**Films that contain oxygen: mean nearest-neighbour distance, surface energy and minimum direct gap**

All 9 films that contain oxygen in the table were run through Quantum ESPRESSO with PBEsol to obtain their mean nearest-neighbour distance, surface energy and minimum direct gap.

| crystal | crystal structure | film | mean nearest-neighbour distance (Å) | surface energy (J/m²) | minimum direct gap (eV) |
|---|---|---|---|---|---|
| ScGaO3(10-10) | P6_3/mmc | 5.7 Å | 1.94 | 0.9 | 1.986 |
| HfSnO4(010) | P2_1/c | 7.2 Å | 2.00 | 1.4 | 2.334 |
| BeO(001) | P4_2/mnm | 8.1 Å | 1.58 | 1.9 | 5.459 |
| ZnCdO2(11-20) | P3m1 | 8.4 Å | 1.98 | 0.7 | 0.747 |
| In2CuAuO4(010) | C2/m | 6.6 Å | 1.97 | 0.9 | 0.230 |
| V2Zn2O7(110) | C2/m | 10.1 Å | 1.77 | 0.5 | 2.394 |
| NaLiAl2O4(010) | C2/m | 5.7 Å | 1.86 | 1.6 | 3.591 |
| ZrO2(101) | P4_2/nmc | 5.9 Å | 2.09 | 1.1 | 3.960 |
| Y2O3(0001) | R-3c | 5.0 Å | 2.10 | 1.4 | 2.511 |

There is a general tendency for a higher surface energy to come with a larger minimum direct gap. Not every pair follows the tendency. The surface energy of In2CuAuO4(010) is higher than that of V2Zn2O7(110) (0.9 J/m² versus 0.5 J/m²), while its minimum direct gap of 0.230 eV is smaller than the 2.394 eV of V2Zn2O7(110). The largest minimum direct gap in the table belongs to BeO(001) (5.459 eV), the smallest minimum direct gap to In2CuAuO4(010) (0.230 eV).